### Calculated Debye temperature and bulk modulus of crystals of space group P4/nmm

The following table holds results for 8 crystals of space group P4/nmm, namely their Debye temperature and bulk modulus. These were computed with rigid-ion Morse in LAMMPS 22 Jul 2025. The mean atomic mass is taken from the formula of each crystal and does not come from the calculations.

| crystal | mean atomic mass (u) | elastic Debye temperature (K) | bulk modulus (GPa) |
|---|---|---|---|
| MgZnO2 | 30.42 | 696 | 178.1 |
| Li2ZrSiO5 | 23.69 | 768 | 175.8 |
| BaSrZrTiO6 | 46.00 | 553 | 170.9 |
| BaSrZrSnO6 | 53.09 | 544 | 167.5 |
| BaSrTiSnO6 | 48.75 | 534 | 159.8 |
| MgZn2SiO5 | 29.24 | 609 | 153.2 |
| Mg3SiO5 | 20.11 | 719 | 146.3 |
| SrCaO2 | 39.92 | 455 | 91.8 |

The two ends of the Debye temperature column are Li2ZrSiO5, whose value of 768 K is the highest, and SrCaO2, whose value of 455 K is the lowest. As a general tendency, the Debye temperature and the mean atomic mass move in opposite directions: crystals whose Debye temperature is higher usually have a lower mean atomic mass. One exception is BaSrZrSnO6 compared with SrCaO2: its Debye temperature is higher, 544 K against 455 K, but its mean atomic mass of 53.09 u is higher than the 39.92 u of SrCaO2. Among the crystals, 4 contain strontium. Their mean Debye temperature is 522 K, compared with 698 K for the remaining ones.